The table lists the elastic constant C33, volume per atom and bulk modulus of 11 crystals of four elements, calculated with GFN1-xTB in tblite.

| crystal | structure | C33 (GPa) | volume per atom (Å³) | bulk modulus (GPa) |
|---|---|---|---|---|
| AlGaIn4P6 | P3m1 | 138.4 | 24.743 | 69 |
| AlGa2In3P6 | P3m1 | 145.5 | 24.026 | 70 |
| AlGa2In2P5 | R3m | 134.2 | 23.504 | 70 |
| Al2InAsP2 | I-4m2 | 82.3 | 22.865 | 69 |
| Al3Ga2AsP4 | R3m | 130.6 | 21.922 | 67 |
| Al2Ga4As5N | P3m1 | 125.8 | 21.338 | 65 |
| Al4As2PN | P-42m | 100.9 | 18.877 | 73 |
| HfW3Se4S4 | P-6m2 | 79.4 | 18.870 | 55 |
| TaWMo2S8 | P-6m2 | 89.3 | 17.343 | 58 |
| Ga6BiPO14 | R3m | 138.7 | 12.496 | 90 |
| TiSi8SnC10 | R3m | 382.5 | 11.467 | 195 |

The bulk modulus ranges from 55 GPa for HfW3Se4S4 to 195 GPa for TiSi8SnC10. Ordered by elastic constant C33, the crystals fall roughly into the same order of bulk modulus. One departure from this trend concerns AlGaIn4P6 and Al4As2PN. Although the elastic constant C33 of AlGaIn4P6 is higher (138.4 GPa versus 100.9 GPa), its bulk modulus is lower (69 GPa versus 73 GPa).